## Calculated maximum shift of a host atom, outward shift of the neighbours and maximum gap near the Fermi level of point defects in crystals that contain silver

We calculated the maximum shift of a host atom, outward shift of the neighbours and maximum gap near the Fermi level of 16 point defects in crystals that contain silver with PBEsol in the unnamed plane-wave code. The results are collected in the table below.

| crystal | crystal structure | defect | max. shift of a host atom (Å) | mean outward shift of neighbours (Å) | max. gap near the Fermi level (eV) |
|---|---|---|---|---|---|
| TlAgTe | Pnma | Tl vacancy, cell of 23 atoms | 0.1 | -0.031 | 0.579 |
| CuAgBr2 | P-4m2 | Ag vacancy, cell of 31 atoms | 0.2 | -0.142 | 0.664 |
| ZnAg2O4 | I4_1/amd | Ag-on-Zn antisite, cell of 28 atoms | 0.2 | 0.155 | 0.206 |
| In2CuAgS4 | P-4m2 | Ag vacancy, cell of 31 atoms | 0.2 | -0.161 | 0.325 |
| InAgS2 | Fdd2 | Ag vacancy, −1% biaxial strain in the (110) plane, cell of 31 atoms | 0.2 | -0.161 | 0.523 |
| CdAg2GeTe4 | I-4 | Cd-on-Ge antisite, cell of 32 atoms | 0.2 | 0.140 | 0.450 |
| CuAgI2 | P3m1 | Cu-on-Ag antisite, cell of 36 atoms | 0.2 | -0.175 | 0.999 |
| MgAg2GeTe4 | I-42m | Mg-on-Ge antisite, cell of 32 atoms | 0.2 | 0.120 | 0.332 |
| Na3Ag2Cl5 | Immm | Ag vacancy, cell of 29 atoms | 0.3 | 0.184 | 2.313 |
| SrAgBiSe3 | P2_1/m | Bi vacancy, cell of 23 atoms | 0.3 | -0.041 | 1.336 |
| Ga2Ag2Te3S | C2 | S-on-Te antisite (site 1 of 2), cell of 32 atoms | 0.3 | -0.230 | 0.365 |
| RbKAlAgF6 | F-43m | Ag vacancy, cell of 39 atoms | 0.3 | 0.042 | 3.806 |
| CsAg2I3 | Cmcm | I-on-Ag antisite, cell of 24 atoms | 0.5 | 0.147 | 1.376 |
| ZrAg3Bi3S8 | R-3m | Ag-on-S antisite (5-fold site), cell of 30 atoms | 0.6 | -0.006 | 0.509 |
| KAgTe | P4/nmm | Te-on-Ag antisite, cell of 24 atoms | 0.6 | 0.224 | 0.476 |
| LiTa2AgO6 | R3 | O vacancy (4-fold site), cell of 39 atoms | 0.8 | -0.158 | 0.902 |

The outward shift of the neighbours is largest for the Te-on-Ag antisite in KAgTe, at 0.224 Å, and smallest for the S-on-Te antisite in Ga2Ag2Te3S, at -0.230 Å. The outward shift of the neighbours does not follow the maximum shift of a host atom in any clear way for these crystals. The 3 crystals that contain copper have a mean outward shift of the neighbours of -0.159 Å. The mean for the other crystals is 0.030 Å.